# Computed maximum shift of a host atom and defect formation energy of palladium vacancies

Listed: 14 palladium vacancies, with their maximum shift of a host atom and defect formation energy from PBEsol calculations in VASP.

```
crystal   crystal structure                                                                  defect  max. shift of a host atom (Å)  defect formation energy (eV)
KPd2O3                 R-3m                              Pd vacancy (6-fold site), cell of 23 atoms                          0.464                           2.5
Pd3Bi2S2               R-3m                                            Pd vacancy, cell of 27 atoms                          0.443                           0.2
Co2Pd                  Immm                                            Pd vacancy, cell of 26 atoms                          0.259                           2.2
PdS2                      –                                     Pd vacancy, sheet, cell of 23 atoms                          0.224                           1.6
NaYPd10              P6/mmm                             Pd vacancy (12-fold site), cell of 35 atoms                          0.168                           1.1
PdS               NiAs type    Pd vacancy, +2% biaxial strain in the (0001) plane, cell of 35 atoms                          0.152                           0.3
Ga5Pd                I4/mcm                                            Pd vacancy, cell of 23 atoms                          0.146                           2.1
Pd2As                 P-62m                             Pd vacancy (11-fold site), cell of 26 atoms                          0.141                           0.1
PdTe              NiAs type                                            Pd vacancy, cell of 31 atoms                          0.108                          -0.2
CaPd2Si2             I4/mmm                                            Pd vacancy, cell of 24 atoms                          0.102                           2.2
PdSe2                  Pa-3                                            Pd vacancy, cell of 23 atoms                          0.075                           0.9
AuPd                   R-3m  Pd vacancy, −0.5% biaxial strain in the (0001) plane, cell of 31 atoms                          0.047                           1.4
FePd              NiAs type                                            Pd vacancy, cell of 35 atoms                          0.046                           2.0
CaPd2           cubic Laves                                            Pd vacancy, cell of 23 atoms                          0.033                           1.9
```

Range of the maximum shift of a host atom: from 0.033 Å for the Pd vacancy in CaPd2 to 0.464 Å for the Pd vacancy in KPd2O3. The defect formation energy does not follow the maximum shift of a host atom in any clear way. Of the crystals, 3 contain sulfur. Their mean maximum shift of a host atom is 0.273 Å, against 0.144 Å for the others.

All defects are taken as neutral. The energies refer to exchange of atoms with the pure elements.